The minimum optical phonon frequency, maximum zone-centre phonon frequency without LO shift and formation energy of crystals of space group I4mm

For this comparison I took 9 crystals of space group I4mm and calculated their minimum optical phonon frequency, maximum zone-centre phonon frequency without LO shift and formation energy with PBE, using VASP.

```
crystal       min. optical phonon at Γ (cm⁻¹)  max. phonon at Γ, no LO shift (cm⁻¹)  formation energy (eV/atom)
SnP                                     188.9                                 229.8                     -0.0183
LaAl3Ni                                  98.3                                 306.2                     -0.5618
BaFe2AsP                                 92.3                                 399.6                     -0.6835
BaCu2PCl                                 10.3                                 393.6                     -0.8204
CaTi2PbO6                               -51.4                                 799.6                     -2.7277
Sn2Pb3Te3Se2                            -73.2                                 139.4                     -0.3970
SrCaTi2O6                              -118.5                                 820.3                     -3.1381
TaSbO5                                 -148.0                                 981.9                     -1.9056
WSnO5                                  -154.7                                 990.7                     -1.7196
```

Of all the crystals in the table, SnP has the highest formation energy, -0.0183 eV/atom. The lowest formation energy, -3.1381 eV/atom, belongs to SrCaTi2O6. The formation energy and the maximum zone-centre phonon frequency without LO shift largely move against each other: the higher the one, the lower the other, as a rule. The rule does not hold for WSnO5 compared with CaTi2PbO6. Its formation energy is higher (-1.7196 eV/atom versus -2.7277 eV/atom), but its maximum zone-centre phonon frequency without LO shift is higher (990.7 cm⁻¹ versus 799.6 cm⁻¹). In the phonon table, a negative frequency marks an imaginary one, and it tells me that the structure is not stable in this form. Keep in mind that calculations of this sort leave open whether all of these crystals can be made, and some exist only on paper.